**Density, volume per atom and maximum atomic spin moment of crystals that contain hafnium**

The calculations cover 9 crystals that contain hafnium. They were run with PBEsol in VASP 6.6.1. The table collects the resulting density, volume per atom and maximum atomic spin moment.

```
crystal    structure  density (g/cm³)  volume per atom (Å³)  max. spin moment of an atom (μB)
Hf2CrN3         C2/c            11.82                10.556                              2.19
HfFe2PbO6        R32             9.16                10.756                              2.61
Hf2Co12P7        P-6             9.11                11.120                              0.61
HfTiW2O8        P2/m             8.84                11.307                              0.26
HfMnO3           R3c             7.94                11.769                              4.41
HfTiWMoO8         Pm             7.75                11.329                              1.07
HfTi2VO8        Pmmm             5.85                10.725                              1.00
ZrHfVS6         P3m1             4.93                19.187                              1.55
Zr2HfTiS8       Pmm2             4.89                18.814                              0.22
```

The largest volume per atom in the table is that of ZrHfVS6. The smallest is that of Hf2CrN3. Look at the density and the volume per atom side by side. Where the density is higher, the volume per atom is mostly smaller. HfTiW2O8 and HfTi2VO8 do not fit the tendency. HfTiW2O8 has a higher density (8.84 g/cm³, against 5.85 g/cm³ for HfTi2VO8). Its volume per atom is larger all the same (11.307 Å³, against 10.725 Å³). Why is HfTiW2O8 denser than HfTi2VO8? Not because its atoms are packed closer, since they are not. The cause is mass: 60.17 u on average for HfTiW2O8, 37.76 u for HfTi2VO8. Density divides mean atomic mass by volume per atom. The larger mass wins.

The calculations treat all these crystals alike. They do not reveal whether each can be made. Some exist only on paper.